The distance to the site's neighbours and change in volume per atom of 9 point defects in crystals that contain indium follow, all computed in Quantum ESPRESSO 7.5 with vdW-DF3-opt1.

| crystal | crystal structure | defect | mean distance to neighbours (Å) | change in volume (%) |
|---|---|---|---|---|
| InP | zinc blende | Be-doped, cell of 32 atoms | 2.2164 | -3.342 |
| InSb | zinc blende | S-doped, cell of 32 atoms | 2.7003 | -0.959 |
| InCuSe2 | I-42d | Pt-doped, cell of 32 atoms | 2.4675 | 0.821 |
| In2Ag | I4/mcm | 12.5% Cd | 2.9901 | 1.305 |
| InSe | P6_3/mmc | Na-doped, cell of 32 atoms | 3.0573 | 0.608 |
| CuInS2 | P-4m2 | 10% Zn | 2.3383 | -1.489 |
| Zn2In2S5 | R3m | Cd-doped, cell of 36 atoms | 2.5035 | 1.277 |
| InAs | zinc blende | Zr-doped, cell of 54 atoms | 2.6046 | 0.439 |
| InGaZnO4 | R3m | Rh-doped, cell of 28 atoms | 2.0721 | -1.787 |

The largest change in volume per atom belongs to In2Ag with 12.5% Cd (1.305 %), the smallest to Be-doped InP (-3.342 %). Sorting by distance to the site's neighbours roughly sorts by change in volume per atom too: the larger the distance to the site's neighbours, the larger the change in volume per atom, on the whole. Compare S-doped InSb with Pt-doped InCuSe2: the distance to the site's neighbours of S-doped InSb is larger at 2.7003 Å (against 2.4675 Å), but its change in volume per atom of -0.959 % is smaller than the 0.821 % of Pt-doped InCuSe2.